The table below lists the band gap and electron affinity of 12 sheets that contain hydrogen. All values were calculated with HSE06@PBE in GPAW. The crystal structures used here were relaxed beforehand with a different method, PBE+D3(BJ).

| crystal | form | band gap (eV) | electron affinity (eV) |
|---|---|---|---|
| Mg4H2O5 | 2 layers | 4.2 | 0.82 |
| SrH4O3 | single layer | 6.1 | 1.12 |
| H3OF | 2 layers | 9.1 | 1.55 |
| ZrP2H2O6 | single layer | 6.4 | 1.47 |
| CaH2O2 | single layer | 5.3 | 0.99 |
| LiPH2O2 | 2 layers | 6.8 | 0.67 |
| CaCdH4O4 | single layer | 4.4 | 1.46 |
| HC | 2 layers | 4.4 | 1.01 |
| MgZnH4O4 | single layer | 4.4 | 1.15 |
| AlHO2 | 3 layers | 6.1 | 0.97 |
| CaHBr | 2 layers | 5.5 | 2.00 |
| MgH2O2 | single layer | 5.0 | 0.99 |

Among these crystals, the electron affinity is largest for CaHBr, where it reaches 2.00 eV. It is smallest for LiPH2O2, at 0.67 eV. Sorting the crystals by band gap does not bring any order into the electron affinity. In this table, the two properties are not clearly related. If we pick out the 3 crystals that contain calcium, their mean electron affinity comes to 1.48 eV. The others have a mean electron affinity of 1.08 eV.